Single layers that contain oxygen, calculated mean nearest-neighbour distance and energy above the bulk

The table below holds mean nearest-neighbour distance and energy above the bulk for 10 single layers that contain oxygen. All values were calculated with SevenNet-0+D3(BJ) using SevenNet 0.13.0.

| crystal | mean nearest-neighbour distance (Å) | energy above the bulk (J/m²) |
|---|---|---|
| LaBiI2O2 | 2.73 | 0.3 |
| LaYI2O2 | 2.65 | 0.4 |
| MgSn3O4 | 2.10 | 0.4 |
| Sb2Te2O | 2.54 | 0.4 |
| ZrMo2O8 | 1.81 | 0.5 |
| SbAsO4 | 1.77 | 0.5 |
| HgSO4 | 1.61 | 0.6 |
| TeO2 | 1.95 | 0.6 |
| AlGaO3 | 1.84 | 0.8 |
| CdI2O6 | 1.90 | 0.8 |

- Range of mean nearest-neighbour distance: from 1.61 Å for HgSO4 to 2.73 Å for LaBiI2O2.
- In most rows a larger mean nearest-neighbour distance goes with a lower energy above the bulk.
- CdI2O6 vs SbAsO4: the mean nearest-neighbour distance of CdI2O6 is larger (1.90 Å vs 1.77 Å), its energy above the bulk higher (0.8 J/m² vs 0.5 J/m²). Contrary to the trend.
- TeO2 against ZrMo2O8 is a further case. The mean nearest-neighbour distance of TeO2 is larger (1.95 Å against 1.81 Å), while its energy above the bulk, at 0.6 J/m², is higher than the 0.5 J/m² found for ZrMo2O8.
- ZrMo2O8 and AlGaO3: nearly equal mean nearest-neighbour distance (1.81 Å, 1.84 Å), clearly different energy above the bulk (0.5 J/m², 0.8 J/m²).